### Crystals that contain lanthanum: densities of states near the Fermi level

For 11 crystals that contain lanthanum, the table gives the densities of states near the Fermi level as obtained from vdW-DF-C09 calculations carried out with SIESTA. The atomic positions and cell shapes had already been relaxed with PBEsol before the present calculations. The column with the mean atomic mass is taken from the formula of each crystal rather than computed.

```
crystal	structure	mean atomic mass (u)	DOS within 0.2 eV of the Fermi level (states/eV per atom)
KLaZrNbO6	F-43m	45.81	0.25
LaNi5	P6/mmm	72.06	1.19
La2ScRuO6	P4/mmm	51.98	0.39
La2AlNiO6	P4/mmm	45.95	0.10
KLaHfNbO6	F-43m	54.54	0.26
LaFeSi	P4/nmm	74.28	0.91
La2ScFeO6	P4/mmm	47.46	0.40
La2ScTiO6	P4/mmm	46.66	0.38
LaFeO3	cubic perovskite	48.55	0.48
LaCo5	P6/mmm	72.26	1.64
KLaTaFeO6	F-43m	51.08	0.24
```

If the crystals are compared in pairs, the one with the higher density of states near the Fermi level mostly has the higher mean atomic mass too. The trend does not hold for La2ScFeO6 and KLaHfNbO6. With 0.40 states/eV per atom, La2ScFeO6 has the higher density of states near the Fermi level (against 0.26 states/eV per atom for KLaHfNbO6), but its mean atomic mass is lower: 47.46 u against 54.54 u. If we separate the 8 crystals that contain oxygen from the others, their mean density of states near the Fermi level is 0.31 states/eV per atom against 1.25 states/eV per atom.

A calculation of this kind does not establish that a crystal can be made, and some of the crystals considered here exist only on paper.